The table lists the maximum atomic spin moment and density of states near the Fermi level of 11 crystals of four elements, calculated with vdW-DF-C09 in SIESTA.

```
crystal      structure  max. spin moment of an atom (μB)  DOS within 0.2 eV of the Fermi level (states/eV per atom)
Sr2IrS2O2         Imm2                               0.0                                                       0.44
TiNbPb2O6       P4/mmm                               0.0                                                       0.24
Co2NiPd3Si3         Pm                               0.4                                                       0.70
Ba2TaRuO6        Fm-3m                               0.6                                                       0.39
FeMoBiP             Pm                               1.1                                                       0.89
Sr2HfRuO6         C2/m                               1.3                                                       0.29
CaFeCO2         P4/mmm                               1.7                                                       0.38
SrFeCO2         P4/mmm                               1.9                                                       0.37
BaMnIrAs2        I-4m2                               2.6                                                       0.55
FeCoNiPt          Pmm2                               2.7                                                       1.04
Cs2MnTlH6        Fm-3m                               3.0                                                       0.43
```

The 6 crystals in the table that contain oxygen differ in mean maximum atomic spin moment from the others: 0.9 μB compared with 2.0 μB. For these crystals, the maximum atomic spin moment and the density of states near the Fermi level appear unrelated.